## Calculated minimum direct gap and mean nearest-neighbour distance for films that contain silicon

Listed are 15 films that contain silicon with their minimum direct gap and mean nearest-neighbour distance, all calculated with PBE as implemented in GPAW 26.7.0.

| crystal | crystal structure | film | minimum direct gap (eV) | mean nearest-neighbour distance (Å) |
|---|---|---|---|---|
| SiO2(100) | C222_1 | 13.1 Å | 1.60 | 1.60 |
| Si2GeC(100) | Pmn2_1 | 8.6 Å | 0.77 | 2.01 |
| SnSiO4(100) | I-4 | 8.0 Å | 3.07 | 1.70 |
| HfSiO4(110) | I4_1/amd | 7.0 Å | 4.21 | 1.74 |
| MgSiAs2(110) | I-42d | 6.3 Å | 0.39 | 2.41 |
| BaAl2Si2(010) | Pnma | 4.3 Å | 0.48 | 2.60 |
| SiGeO4(010) | Cmmm | 12.4 Å | 2.10 | 1.82 |
| SiC(11-20) | P-6m2 | 9.3 Å | 1.02 | 1.71 |
| SiSnC2(11-20) | R3m | 10.0 Å | 0.63 | 1.93 |
| ZnSiN2(11-20) | P3m1 | 6.2 Å | 1.26 | 1.77 |
| Si2C(100) | Imm2 | 6.5 Å | 0.54 | 1.92 |
| Si3C(100) | Fmm2 | 8.5 Å | 0.60 | 1.89 |
| HfTi2Si3C6(010) | Cm | 9.7 Å | 0.84 | 1.92 |
| Si2Sn3O10(001) | – | 8 Å, Si at the surface | 0.54 | 1.83 |
| Si3Cl(111) | – | 10 Å, H-capped, Cl at the surface | 1.49 | 2.22 |

Among these crystals, the largest mean nearest-neighbour distance belongs to BaAl2Si2(010) and the smallest mean nearest-neighbour distance to SiO2(100). As a rule, though not strictly, the mean nearest-neighbour distance falls as the minimum direct gap rises in this table. Si3Cl(111) and Si2Sn3O10(001) go against this tendency: Si3Cl(111) has the larger minimum direct gap (1.49 eV against 0.54 eV), yet its mean nearest-neighbour distance is larger (2.22 Å against 1.83 Å). The comparison of HfSiO4(110) with SiO2(100) gives one more exception. Although HfSiO4(110) has the larger minimum direct gap of the two, 4.21 eV against 1.60 eV, its mean nearest-neighbour distance of 1.74 Å is larger than the 1.60 Å found for SiO2(100).